Table of maximum atomic spin moment and gap between filled and empty levels for point defects in crystals that contain oxygen

For 9 point defects in crystals that contain oxygen, the table gives the maximum atomic spin moment and gap between filled and empty levels as calculated with SOGGA in VASP. Structural relaxation was carried out beforehand with r2SCAN.

```
crystal	crystal structure	defect	max. spin moment of an atom (μB)	gap between filled and empty levels (eV)
CaTiGeO5	C2/c	Bi-doped, cell of 32 atoms	0.23	0.070
Y2O3	Ia-3	Pb-doped, cell of 40 atoms	0.23	0.097
CaMoO4	I4_1/a	Sc-doped, cell of 48 atoms	0.29	0.000
InBiO3	R3c	Ge-doped, cell of 40 atoms	0.33	0.614
Ag2O3	Fdd2	Pd-doped, cell of 30 atoms	0.42	0.032
ZnGeO3	R-3	Au-doped, cell of 40 atoms	0.51	0.000
La3NbO7	Cmcm	Nb vacancy, cell of 43 atoms	0.65	0.000
LiNbO3	R3c	Ir-doped, cell of 40 atoms	1.04	0.000
La2MgMnO6	R-3	Ca-doped, cell of 40 atoms	2.68	1.697
```

For these crystals, gap between filled and empty levels and maximum atomic spin moment are not clearly related.